# Comparison of point defects in crystals that contain tin by substitution energy, change in volume per atom and distance to the site's neighbours

This entry collects 11 point defects in crystals that contain tin. For each one, the substitution energy, change in volume per atom and distance to the site's neighbours were calculated with PBEsol, and the runs were done in the unnamed plane-wave code.

```
crystal	crystal structure	defect	substitution energy (eV)	change in volume (%)	mean distance to neighbours (Å)
In2SnBi2	C2/m	Tl-doped, cell of 30 atoms	0.0	0.34	3.164
SnS2	Fd-3m	Na-doped, cell of 24 atoms	1.5	4.37	3.027
Hf5GaSn3	P6_3/mcm	Ti-doped, cell of 36 atoms	0.0	-0.59	2.931
CuSn2Sb3	Cc	Pb-doped, cell of 36 atoms	0.4	0.49	2.926
AuSn	NiAs type	Cd-doped, cell of 32 atoms	0.5	0.84	2.906
CoSn2	I4/mcm	Rh-doped, cell of 24 atoms	-0.9	1.21	2.755
ZnHgSn2Sb4	I-4	Al-doped, cell of 32 atoms	-0.1	-1.44	2.684
CaRu4Sn6	I-42m	Al-doped, cell of 33 atoms	0.4	-0.84	2.621
CdAg2SnSe2S2	Fmm2	As-doped, cell of 32 atoms	1.3	0.46	2.554
Cu2ZnSnS4	I-42m	Rh-doped, cell of 32 atoms	1.8	-0.07	2.255
Mn3SnC	Pm-3m	B-doped, cell of 35 atoms	0.3	0.80	1.978
```

Of all entries, Na-doped SnS2 has the largest change in volume per atom (4.37 %) and Al-doped ZnHgSn2Sb4 has the smallest change in volume per atom (-1.44 %). Knowing the change in volume per atom of a crystal here tells you little about its substitution energy, because the two do not track each other in any clear way. If you separate out the 3 crystals that contain sulfur, their mean change in volume per atom comes to 1.59 %. The remaining crystals have a mean of 0.10 %.

All defects here carry no charge. Their energies refer to atoms exchanged with the pure elements.